## Point defects in crystals that contain selenium: calculated change in volume per atom and distance to the site's neighbours

We report the change in volume per atom and distance to the site's neighbours of 8 point defects in crystals that contain selenium. Every value results from a calculation with PBEsol in GPAW.

\begin{tabular}{lrrrr}
\hline
crystal & crystal structure & defect & change in volume (\%) & mean distance to neighbours (Å) \\
\hline
CdCu2SnSe4 & I-42m & V-doped, cell of 32 atoms & -1.970 & 2.37 \\
AlGaAg2Se4 & I-4 & Hg-doped, cell of 32 atoms & 1.301 & 2.63 \\
InCuSe2 & I-42d & Au-doped, cell of 32 atoms & 1.493 & 2.57 \\
Ge3SnSe8 & P-4 & In-doped, cell of 24 atoms & -1.583 & 2.58 \\
ZnGeSeC & I2\_12\_12\_1 & 25\% Li & 0.243 & 2.17 \\
Cd2SeS & P4/mmm & 25\% As & 1.245 & 2.78 \\
SrLi4Se2I2 & P4/mmm & S-doped, cell of 36 atoms & -1.777 & 3.03 \\
TeSe5 & P1 & 20\% Sb & -0.624 & 2.82 \\
\hline
\end{tabular}

The entries do not reveal a consistent dependence of the distance to the site's neighbours on the change in volume per atom. Of all entries, S-doped SrLi4Se2I2 shows the largest distance to the site's neighbours, at 3.03 Å, while ZnGeSeC with 25% Li shows the smallest distance to the site's neighbours, at 2.17 Å.